Worked example: gap between filled and empty levels and maximum atomic spin moment of point defects in crystals that contain tellurium

Here the gap between filled and empty levels and maximum atomic spin moment of 6 point defects in crystals that contain tellurium are shown. Each value was calculated in CP2K, with PBE as the method.

| crystal | crystal structure | defect | gap between filled and empty levels (eV) | max. spin moment of an atom (μB) |
|---|---|---|---|---|
| TeO3 | R-3c | N-doped, cell of 32 atoms | 0.74 | 0.97 |
| TeO2 | P4_32_12 | P-doped, cell of 24 atoms | 0.08 | 0.74 |
| Al4Ga2Te3Se3 | – | 25% Pb, sheet | 0.05 | 0.25 |
| W3TeS5 | – | W vacancy (next to 6 S), sheet, cell of 26 atoms | 0.00 | 0.00 |
| HgCdTe2 | R3m | Cd vacancy, cell of 27 atoms | 0.00 | 0.00 |
| NaBiTeSe | R3m | Bi-on-Te antisite, cell of 28 atoms | 0.00 | 0.45 |

In general, the maximum atomic spin moment tends to be larger where the gap between filled and empty levels is larger. This is a tendency, not a strict rule. An exception to this tendency is formed by Al4Ga2Te3Se3 with 25% Pb and the Bi-on-Te antisite in NaBiTeSe. The gap between filled and empty levels of Al4Ga2Te3Se3 with 25% Pb is larger (0.05 eV against 0.00 eV), yet its maximum atomic spin moment (0.25 μB) is smaller than that of the Bi-on-Te antisite in NaBiTeSe (0.45 μB).